**Results for crystals that contain niobium: volume per atom and formation energy**

Calculations with r2SCAN in the unnamed plane-wave code yield the volume per atom and formation energy of the 6 crystals that contain niobium in the table. The column of mean atomic mass is derived from the formula rather than calculated.

| crystal | structure | mean atomic mass (u) | volume per atom (Å³) | formation energy (eV/atom) |
|---|---|---|---|---|
| Nb3Os | Pm-3n | 117 | 17.0 | -0.3117 |
| Na2TaNbO6 | R-3 | 42 | 11.8 | -2.8116 |
| NbAlN2 | P3m1 | 37 | 12.0 | -1.0281 |
| Ta2NbC3 | P-62c | 82 | 12.2 | -0.2015 |
| TaNbSi | P3m1 | 101 | 17.6 | -0.0448 |
| TaNbN2 | Pbcm | 75 | 10.6 | -1.2833 |

As a tendency, crystals whose volume per atom is larger also have a higher formation energy. A counterexample is Nb3Os, whose volume per atom of 17.0 Å³ is larger than the 12.2 Å³ of Ta2NbC3, while its formation energy, -0.3117 eV/atom, is lower than the -0.2015 eV/atom found for Ta2NbC3.